The table below lists the electron affinity, minimum direct gap and ionisation energy of 9 films that contain bismuth, all calculated with r2SCAN in VASP. Structures used here came from an earlier relaxation with PBEsol.

\begin{tabular}{lrrrrr}
\hline
crystal & crystal structure & film & electron affinity (eV) & minimum direct gap (eV) & ionisation energy (eV) \\
\hline
Bi4Te3S3(010) & Cm & 8.4 Å & 3.9 & 1.23 & 5.03 \\
Cd2BiAs(010) & – & 8 Å, Bi at the surface & 3.7 & 0.60 & 4.22 \\
In5Bi2Sb3(110) & – & 12 Å, Bi at the surface & 3.6 & 0.79 & 4.33 \\
Li3LaBi2(10-10) & P-3m1 & 16.2 Å & 3.5 & 0.40 & 3.85 \\
Sc2BiBrO4(101) & P4/mmm & 3.6 Å & 3.3 & 3.36 & 5.94 \\
NaBiS2(11-20) & R-3m & 16.1 Å & 3.1 & 1.87 & 4.96 \\
Bi2SeO2(101) & I4/mmm & 11.1 Å & 3.0 & 1.85 & 4.74 \\
Bi2O3(0001) & R-3c & 6.9 Å & 1.7 & 2.45 & 4.16 \\
Y2ScBiN4(11-20) & – & 8 Å, Bi at the surface & 1.5 & 1.88 & 3.15 \\
\hline
\end{tabular}

The minimum direct gap ranged from 0.40 eV for Li3LaBi2(10-10) up to 3.36 eV for Sc2BiBrO4(101). Crystals with a larger electron affinity mostly had a smaller minimum direct gap. Bi4Te3S3(010) and Li3LaBi2(10-10) were one exception. Although Bi4Te3S3(010) had the larger electron affinity (3.9 eV, against 3.5 eV for Li3LaBi2(10-10)), its minimum direct gap of 1.23 eV was larger than the 0.40 eV of Li3LaBi2(10-10). The comparison of Sc2BiBrO4(101) with Bi2SeO2(101) likewise gave an exception. With 3.3 eV, Sc2BiBrO4(101) had the larger electron affinity (3.0 eV for Bi2SeO2(101)), but its minimum direct gap (3.36 eV) was larger than that of Bi2SeO2(101) (1.85 eV).